### Mean nearest-neighbour distance and longitudinal speed of sound of crystals of space group Pm

I ran MACE-MPA-0 calculations in MACE for 10 crystals of space group Pm, and the table collects the resulting mean nearest-neighbour distance and longitudinal speed of sound.

```
crystal       mean nearest-neighbour distance (Å)  longitudinal speed of sound (km/s)
Cd3Ni2Pt2Sn3                                 2.67                               3.475
GeSnBiSb3Te8                                 3.00                               2.746
Ta3Nb3C4N2                                   2.14                               5.990
NiPd3Pt2Ge3                                  2.46                               4.200
MgZnBi4O12                                   2.12                               4.415
Al2In2SbP3                                   2.48                               5.074
Re3MoSb2S4                                   2.44                               3.813
AlNiCu2Ag                                    2.58                               4.699
TiRuWN3                                      2.04                               5.552
NiPd2PtSi4                                   2.39                               5.361
```

At the top end of the mean nearest-neighbour distance column sits GeSnBiSb3Te8 with 3.00 Å. At the bottom end sits TiRuWN3 with 2.04 Å. If you compare longitudinal speeds of sound and mean nearest-neighbour distances, the crystals with the higher longitudinal speeds of sound mostly have the smaller mean nearest-neighbour distances. AlNiCu2Ag and Re3MoSb2S4 are a case where the trend breaks. Although AlNiCu2Ag has the higher longitudinal speed of sound, at 4.699 km/s versus 3.813 km/s, its mean nearest-neighbour distance is larger, at 2.58 Å versus 2.44 Å. Al2In2SbP3 and MgZnBi4O12 are another exception: Al2In2SbP3 has the higher longitudinal speed of sound of the two (5.074 km/s against 4.415 km/s), yet its mean nearest-neighbour distance is larger, at 2.48 Å compared with 2.12 Å for MgZnBi4O12.